## Calculated maximum zone-centre phonon frequency without LO shift, band gap, density and mean nearest-neighbour distance of crystals of three elements

This entry collects maximum zone-centre phonon frequency without LO shift, band gap, density and mean nearest-neighbour distance for 12 crystals of three elements. The values come from PBEsol calculations carried out in Quantum ESPRESSO 7.5.

```
crystal                max. phonon at Γ, no LO shift (cm⁻¹)  band gap (eV)  density (g/cm³)  mean nearest-neighbour distance (Å)
YScN2 (R-3m)                                            595          0.000              5.3                                2.311
SrFe2P2 (I4/mmm)                                        431          0.000              5.5                                2.370
KCu4S3 (P4/mmm)                                         299          0.000              4.9                                2.420
MgInSb (half-Heusler)                                   147          0.000              5.0                                3.035
YVS4 (I4_1/amd)                                         515          0.530              3.2                                2.233
Al4As3P (Amm2)                                          400          1.170              3.4                                2.416
Al2InP3 (I-4m2)                                         429          1.451              3.3                                2.400
Cs2HgTe (Heusler)                                        74          1.734              5.8                                3.802
CuPN2 (I-42d)                                           982          1.770              5.4                                1.757
Mg3Te2Se (Imm2)                                         280          2.055              3.7                                2.648
BaHF (half-Heusler)                                     740          3.644              4.4                                2.680
SrHfO3 (R3m)                                            598          3.867              7.5                                2.173
```

The highest maximum zone-centre phonon frequency without LO shift here belongs to CuPN2 (982 cm⁻¹), and the lowest to Cs2HgTe (74 cm⁻¹). As a rule, though not always, a larger mean nearest-neighbour distance comes with a lower maximum zone-centre phonon frequency without LO shift.

Compare BaHF and SrFe2P2: the mean nearest-neighbour distance is larger for BaHF (2.680 Å as opposed to 2.370 Å), yet the maximum zone-centre phonon frequency without LO shift of BaHF is higher, at 740 cm⁻¹ against 431 cm⁻¹. Although the mean nearest-neighbour distance is nearly equal for Mg3Te2Se and BaHF (2.648 Å against 2.680 Å), their maximum zone-centre phonon frequency without LO shift differs markedly: 280 cm⁻¹ against 740 cm⁻¹.

The band gaps here come from PBEsol, which usually underestimates them compared with measurement.